**Computed net spin moment per atom and band gap of crystals of space group C2/m**

This table gives the net spin moment per atom and band gap of 8 crystals of space group C2/m. The values come from rSCAN calculations run in VASP 6.6.1. Atomic positions and cells were relaxed beforehand with PBEsol.

| crystal | net moment per atom (μB) | band gap (eV) |
|---|---|---|
| Ni3Pt2 | 0.62 | 0.000 |
| Co2Rh | 1.56 | 0.000 |
| LiCrO2 | 0.00 | 2.547 |
| FeCoPt | 1.70 | 0.000 |
| CrAgO2 | 0.00 | 1.570 |
| KCrO2 | 0.00 | 2.498 |
| TaFePb2O6 | 0.50 | 1.155 |
| NaFeO2 | 0.00 | 0.883 |

- Crystals with a larger band gap mostly have a smaller net spin moment per atom. This is a tendency, and exceptions occur.
- TaFePb2O6 and NaFeO2 form an exception. The band gap of TaFePb2O6 is 1.155 eV, against 0.883 eV for NaFeO2. The net spin moment per atom of TaFePb2O6 is 0.50 μB, which is larger than the 0.00 μB of NaFeO2.
- The mean net spin moment per atom is 0.10 μB for the 5 crystals that contain oxygen. It is 1.29 μB for the remaining crystals.